Calculations with PBEsol+D3(BJ) in GPAW 26.7.0 give the electron affinity and minimum direct gap of the 16 films with (100) faces shown in the table. All structures had been relaxed with r2SCAN before these calculations were made.

```
crystal        crystal structure              film  electron affinity (eV)  minimum direct gap (eV)
CsBaI3(100)                 Pnma             9.1 Å                    2.32                    3.652
B2Te5(100)                  I4/m            11.5 Å                    4.26                    0.649
Ga5As3P2(100)               Imm2             7.9 Å                    4.07                    1.074
Si5C(100)                  I-4m2   3.6 Å, H-capped                    3.47                    0.861
Al4GaP5(100)                Imm2             7.8 Å                    4.32                    1.399
SnSiO4(100)              P-42_1m             4.5 Å                    5.24                    2.676
Ge2Sn(100)                  C2/m  12.6 Å, H-capped                    3.90                    0.224
AlGaInN3(100)               P2_1             9.8 Å                    4.10                    1.339
Al3As2P(100)               I-4m2            10.0 Å                    4.50                    1.095
In3As2P(100)               I-4m2             8.5 Å                    4.08                    0.908
Ga2AsN(100)               Pmn2_1             5.4 Å                    4.29                    1.238
Al2O3(100)                  C2/m            11.5 Å                    2.46                    4.596
Ga2SeS(100)               Pmn2_1             9.3 Å                    4.13                    1.456
Ga2InSb3(100)              I-4m2             8.8 Å                    4.04                    0.496
Ga3Sb2As(100)              I-4m2             4.2 Å                    3.87                    0.843
Ga5As4P(100)                Imm2             6.0 Å                    4.79                    0.574
```

Of all entries, SnSiO4(100) has the largest electron affinity (5.24 eV) and CsBaI3(100) the smallest (2.32 eV). Plotting the electron affinity against the minimum direct gap for these entries gives no recognizable trend.